# Table of substitution energy, density of states near the Fermi level and distance to the site's neighbours for tantalum-doped crystals

This section reports the substitution energy, density of states near the Fermi level and distance to the site's neighbours of 8 tantalum-doped crystals. The values were calculated with VASP 6.6.1, using r2SCAN.

\begin{tabular}{lrrrrr}
\hline
crystal & crystal structure & defect & substitution energy (eV) & DOS within 0.4 eV of the Fermi level (states/eV per atom) & mean distance to neighbours (Å) \\
\hline
HfV2 & cubic Laves & Ta-doped, cell of 24 atoms & -0.52 & 2.00 & 2.9973 \\
Ir3W & P6\_3/mmc & Ta-doped, cell of 24 atoms & -1.57 & 0.51 & 2.7580 \\
NbRu3 & Cu3Au type & Ta-doped, cell of 32 atoms & -0.17 & 1.06 & 2.7384 \\
TiAlCu2 & Heusler & Ta-doped, cell of 32 atoms & 1.12 & 0.42 & 2.6230 \\
ThWB4 & Cmmm & Ta-doped, cell of 24 atoms & -0.79 & 0.23 & 2.4652 \\
Nb3B2 & P4/mbm & Ta-doped, cell of 30 atoms & -0.01 & 0.30 & 2.4633 \\
Zr3VC4 & Pm-3m & Ta-doped, cell of 32 atoms & -1.65 & 0.33 & 2.3103 \\
ZrHf3N4 & P4/mmm & Ta-doped, cell of 32 atoms & 1.89 & 0.31 & 2.2402 \\
\hline
\end{tabular}

The densities of states near the Fermi level roughly follow the distances to the site's neighbours, with the higher densities of states near the Fermi level found mostly among the crystals of larger distance to the site's neighbours. A counterexample is Ta-doped ThWB4, whose distance to the site's neighbours (2.4652 Å) is larger than that of Ta-doped Zr3VC4 (2.3103 Å) but whose density of states near the Fermi level (0.23 states/eV per atom) is lower than the value for Ta-doped Zr3VC4 (0.33 states/eV per atom). Energies are given for neutral defects, with the pure elements as reference for the exchanged atoms.